Listed below are 8 crystals of space group P3m1 that contain chlorine together with their lattice parameter a and density of states near the Fermi level, as calculated with PBE+D3(BJ) in VASP.

```
crystal     a (Å)  DOS within 0.2 eV of the Fermi level (states/eV per atom)
HfSbCl       3.26                                                      0.550
VSbAs2Cl2    3.29                                                      0.488
TaSbCl       3.15                                                      0.427
NbBi2SbCl2   3.32                                                      0.559
NbPCl        3.32                                                      0.759
NbSbAs2Cl2   3.50                                                      0.697
AuSbAsCl     3.65                                                      0.409
TaSbAs2Cl2   3.48                                                      0.777
```

The lattice parameter a does not follow the density of states near the Fermi level in any recognisable way across this set. Along VSbAs2Cl2 3.29 Å, NbSbAs2Cl2 3.50 Å, TaSbAs2Cl2 3.48 Å, in which one element descends its group of the periodic table, the lattice parameter a moves up and down rather than in one direction.